### Computed densities of states near the Fermi level of crystals that contain iridium

Using FLEUR MaX-R8.1 with PBEsol, we calculated the densities of states near the Fermi level of 9 crystals that contain iridium, and the results are collected in the table. Geometries come from an earlier relaxation with r2SCAN. Unlike the other columns, the mean atomic mass comes directly from the formula, not from calculation.

```
crystal    structure  DOS within 0.2 eV of the Fermi level (states/eV per atom)  mean atomic mass (u)
LaIr5         P6/mmm                                                      1.326                 183.3
IrRu5            R32                                                      0.836                 116.3
IrW             Cmmm                                                      0.727                 188.0
IrMoGe2         P2_1                                                      0.651                 108.4
Al6Cu2Ir        P2/m                                                      0.335                  53.5
Al2Ir         P4/mmm                                                      0.320                  82.1
Al3Cu3Ir2       C2/m                                                      0.305                  82.0
IrWO4           Cmmm                                                      0.273                  73.3
PdIrSi2       Pmn2_1                                                      0.180                  88.7
```

- As a rule, though not always, the entries with a higher mean atomic mass also show a higher density of states near the Fermi level.
- PdIrSi2 and Al6Cu2Ir run against this tendency: PdIrSi2 has the higher mean atomic mass of the two (88.7 u against 53.5 u), yet its density of states near the Fermi level is lower (0.180 states/eV per atom against 0.335 states/eV per atom).
- Values of density of states near the Fermi level range from 0.180 states/eV per atom for PdIrSi2 up to 1.326 states/eV per atom for LaIr5.
- Mean density of states near the Fermi level: 0.320 states/eV per atom for the 3 crystals that contain aluminium, 0.665 states/eV per atom for the others.